Computed density of states near the Fermi level, formation energy and mean nearest-neighbour distance across crystals of space group P3m1

Calculations with PBE in VASP gave the density of states near the Fermi level, formation energy and mean nearest-neighbour distance of 12 crystals of space group P3m1, which are listed here. The mean atomic mass in the table is taken from the chemical formula, not from the calculations.

| crystal | DOS within 0.2 eV of the Fermi level (states/eV per atom) | formation energy (eV/atom) | mean atomic mass (u) | mean nearest-neighbour distance (Å) |
|---|---|---|---|---|
| Si2Ge3C3 | 0.194 | 0.424 | 38.8 | 1.9582 |
| W3MoN4 | 0.660 | −0.105 | 87.9 | 2.0003 |
| HfTi2CN2 | 0.370 | −1.466 | 52.4 | 2.1722 |
| TaMoCN | 0.277 | −0.441 | 75.7 | 2.2007 |
| Ge7C | 0.073 | 0.345 | 65.1 | 2.3101 |
| Ir7SiGe | 1.023 | 0.071 | 160.7 | 2.4574 |
| Pd2RuMo3Si3 | 0.527 | 0.046 | 76.2 | 2.5104 |
| Co2AgIr | 0.873 | 0.208 | 104.5 | 2.5306 |
| NiAg2Pt | 0.992 | 0.077 | 117.4 | 2.6819 |
| SiSn3 | 0.095 | 0.133 | 96.1 | 2.7100 |
| SiSn2Pb5 | 0.276 | 0.291 | 162.7 | 2.8771 |
| InAg | 0.340 | 0.050 | 111.3 | 2.9729 |

The mean atomic mass and the mean nearest-neighbour distance generally rise together across the table. Ir7SiGe and SiSn3 run against this tendency: Ir7SiGe has the higher mean atomic mass (160.7 u against 96.1 u), yet its mean nearest-neighbour distance is smaller (2.4574 Å against 2.7100 Å). The mean nearest-neighbour distance ranges from 1.9582 Å for Si2Ge3C3 to 2.9729 Å for InAg.